Calculated values: volumes per atom of crystals of space group R-3m

For 15 crystals of space group R-3m, the volumes per atom were computed with PBE using the unnamed code, and the results are given in the table. Unlike the other columns, the mean atomic mass is derived from the formula rather than from the calculations.

<table>
<tr><th>crystal</th><th>volume per atom (Å³)</th><th>mean atomic mass (u)</th></tr>
<tr><td>CdW2</td><td>18.8</td><td>160.0</td></tr>
<tr><td>Tl</td><td>31.4</td><td>204.4</td></tr>
<tr><td>Sb5S2</td><td>28.4</td><td>96.1</td></tr>
<tr><td>Sn5H</td><td>24.1</td><td>99.1</td></tr>
<tr><td>Pb3F2</td><td>27.8</td><td>131.9</td></tr>
<tr><td>Os</td><td>14.3</td><td>190.2</td></tr>
<tr><td>Hf2C</td><td>15.5</td><td>123.0</td></tr>
<tr><td>Fe2Co3</td><td>11.4</td><td>57.7</td></tr>
<tr><td>W3Mo2</td><td>16.0</td><td>148.7</td></tr>
<tr><td>Sc4As3</td><td>24.2</td><td>57.8</td></tr>
<tr><td>TaW4</td><td>16.5</td><td>183.3</td></tr>
<tr><td>IrO</td><td>11.2</td><td>104.1</td></tr>
<tr><td>W3N2</td><td>11.5</td><td>115.9</td></tr>
<tr><td>In3B2As</td><td>37.1</td><td>73.5</td></tr>
<tr><td>Cl</td><td>47.4</td><td>35.5</td></tr>
</table>

Among these crystals, Cl shows the largest volume per atom (47.4 Å³), while IrO shows the smallest (11.2 Å³). A trend linking the mean atomic mass to the volume per atom cannot be discerned among these values.